# Table of effective hole mass and band gap for crystals of three elements

This table gives effective hole mass and band gap for 7 crystals of three elements. The values are not measured. They were calculated with HSE06, using VASP. All structures had first been relaxed with r2SCAN. The properties were then calculated with another method.

| crystal | structure | hole mass (mₑ) | band gap (eV) |
|---|---|---|---|
| Mg3Hg2Se5 | I-4m2 | 0.4 | 1.4 |
| ScIn2N3 | Immm | 0.4 | 1.8 |
| Mg3Hg2S5 | I-4m2 | 0.6 | 2.0 |
| Al2CO | P-4m2 | 0.7 | 1.9 |
| V2MoO8 | Cmm2 | 1.8 | 2.0 |
| Nb2MoO8 | Cmm2 | 2.1 | 2.5 |
| Ta2MoO8 | Cmm2 | 2.3 | 2.5 |

Consider the series V2MoO8 1.8 mₑ, Nb2MoO8 2.1 mₑ, Ta2MoO8 2.3 mₑ. One element is replaced by the next one down the same group, and each time the effective hole mass increases. Crystals with a larger band gap mostly have a larger effective hole mass as well. This is a tendency, not a strict rule. Mg3Hg2S5 and Al2CO do not follow this tendency. Mg3Hg2S5 has the larger band gap (2.0 eV against 1.9 eV), but its effective hole mass is smaller (0.6 mₑ against 0.7 mₑ). The 3 crystals that contain molybdenum have a mean effective hole mass of 2.1 mₑ. The mean for the other crystals is 0.5 mₑ.